# Sheets that contain tin: layer spacing, density of states near the Fermi level, band gap and mean nearest-neighbour distance

The layer spacing, density of states near the Fermi level, band gap and mean nearest-neighbour distance of 7 sheets that contain tin fill the table below. None of these numbers is measured. VASP computes them all with rev-vdW-DF2.

| crystal | form | layer spacing (Å) | DOS within 0.2 eV of the Fermi level (states/eV per atom) | band gap (eV) | mean nearest-neighbour distance (Å) |
|---|---|---|---|---|---|
| CuSnS2 | 5 layers | 3.7283 | 0.32 | 0.00 | 2.44 |
| SnPbNF | 3 layers | 5.0835 | 0.28 | 0.00 | 2.28 |
| TiSnSe2S2 | 2 layers | 6.0018 | 0.22 | 0.00 | 2.51 |
| HfSnSe2S2 | 2 layers | 6.0306 | 0.22 | 0.00 | 2.61 |
| SnTeS | 3 layers | 6.1755 | 0.40 | 0.00 | 2.76 |
| CdSnTeSe | 4 layers | 8.1285 | 0.14 | 0.00 | 2.78 |
| SnPbTeSe2 | 2 layers | 9.9581 | 0.38 | 0.00 | 2.86 |

- Crystals with a larger layer spacing mostly have a larger mean nearest-neighbour distance as well.
- Compare SnPbNF with CuSnS2. The layer spacing is larger for SnPbNF, 5.0835 Å against 3.7283 Å, and still the mean nearest-neighbour distance of SnPbNF is smaller: 2.28 Å against 2.44 Å.
- The largest mean nearest-neighbour distance belongs to SnPbTeSe2 (2.86 Å) and the smallest to SnPbNF (2.28 Å).